## Table of band gaps: crystals of space group Cmmm that contain silicon

For this table we calculated the band gaps of 9 crystals of space group Cmmm that contain silicon, using PBE as implemented in VASP 6.6.1. Before these calculations, the crystal structures had been relaxed with PBEsol. No calculation was needed for the mean atomic mass, because it is set by the formula of each crystal.

| crystal | mean atomic mass (u) | band gap (eV) |
|---|---|---|
| ZrHfCo4Si4 | 61.78 | 0.00 |
| CoNi3Si8 | 38.31 | 0.00 |
| TaNbW2Si8 | 72.18 | 0.00 |
| WMoSi4 | 65.36 | 0.00 |
| HfSiO4 | 45.10 | 1.82 |
| Si3CO8 | 18.69 | 2.07 |
| Hf3SiO8 | 57.63 | 2.78 |
| ZrSi3O8 | 25.29 | 2.96 |
| Si3GeO8 | 23.74 | 3.94 |

On the whole, band gap and mean atomic mass move in opposite directions here: a larger band gap usually comes with a lower mean atomic mass. An example that goes the other way: the band gap of Hf3SiO8 (2.78 eV) is larger than that of CoNi3Si8 (0.00 eV), and still Hf3SiO8 has a higher mean atomic mass, 57.63 u compared with 38.31 u. A further case is ZrSi3O8 compared with Si3CO8. Here ZrSi3O8 has the larger band gap, 2.96 eV against 2.07 eV, and still its mean atomic mass (25.29 u) is higher than that of Si3CO8 (18.69 u). The mean band gap is 2.71 eV for the 5 crystals that contain oxygen and 0.00 eV for all the others.